## Table of effective hole mass and minimum direct gap for crystals of three elements

For 10 crystals of three elements, the table gives the effective hole mass and minimum direct gap as calculated with r2SCAN in GPAW 26.7.0.

| crystal | hole mass (mₑ) | minimum direct gap (eV) |
|---|---|---|
| Ge4SnTe5 (Cm) | 0.17 | 0.633 |
| AlInAs2 (P-4m2) | 0.17 | 1.197 |
| NaMnBi (P4/nmm) | 0.26 | 0.894 |
| Tl2CO3 (P6_3/mcm) | 0.39 | 1.339 |
| Tl3AsSe3 (R3m) | 0.43 | 0.963 |
| CdPbTe2 (R3m) | 0.49 | 1.663 |
| TaCu3Se4 (I-42m) | 0.68 | 0.755 |
| MgBrF (P6_3/mmc) | 1.67 | 4.634 |
| LuNbO4 (P2/c) | 1.71 | 4.071 |
| Al2Ge2O7 (C2/c) | 4.70 | 4.427 |

- For the 3 crystals that contain oxygen, the mean effective hole mass is 2.27 mₑ. For all others it is 0.55 mₑ.
- The table shows a tendency for effective hole mass and minimum direct gap to rise together.
- One departure is seen for TaCu3Se4, whose effective hole mass of 0.68 mₑ is larger than the 0.17 mₑ of AlInAs2, while its minimum direct gap of 0.755 eV is smaller than the 1.197 eV of AlInAs2.